Density and volume per atom for a set of crystals that contain gallium

Here we collect calculated values of the density and volume per atom for 14 crystals that contain gallium. Every value comes from rVV10 calculations run in the unnamed code.

```
crystal,structure,density (g/cm³),volume per atom (Å³)
GaAuSb2Te5,P3m1,6.996,30.283
Sc2GaInGe4Te10,P3m1,5.690,29.847
GaInTe2Se,R3m,6.080,28.336
Ga4TeSe2S,Cm,4.707,26.304
GaGe2SbTeSe4,P3m1,5.562,25.883
AlGaSbP,R3m,4.024,25.733
GaP,P6_3/mmc,3.290,25.414
Ga4Se3S,Pm,4.578,24.842
TiGaS2Br2,Pmm2,3.964,23.841
Ga3InS4,P3m1,3.997,23.485
Ga2SeS2,P-3m1,3.997,23.476
CrGa2S4,P-3m1,3.644,20.813
GaBPN,P-6m2,3.181,16.378
GaB2N3,Fmm2,3.450,10.697
```

Of the crystals listed, GaAuSb2Te5 has the highest density (6.996 g/cm³) and GaBPN the lowest (3.181 g/cm³). There is a tendency, rather than a strict rule, for a higher density to accompany a larger volume per atom. The trend does not hold for Ga2SeS2 and GaP. Although the density of Ga2SeS2 is higher (3.997 g/cm³ against 3.290 g/cm³), its volume per atom of 23.476 Å³ is smaller than the 25.414 Å³ of GaP. Density follows directly from two quantities: the mean atomic mass and the volume per atom. Dividing the first (in u) by the second (in Å³) and multiplying by 1.6605 gives the density in g/cm³. Averaged over the 5 crystals that contain tellurium, the density is 5.807 g/cm³. For the remaining crystals it is 3.792 g/cm³.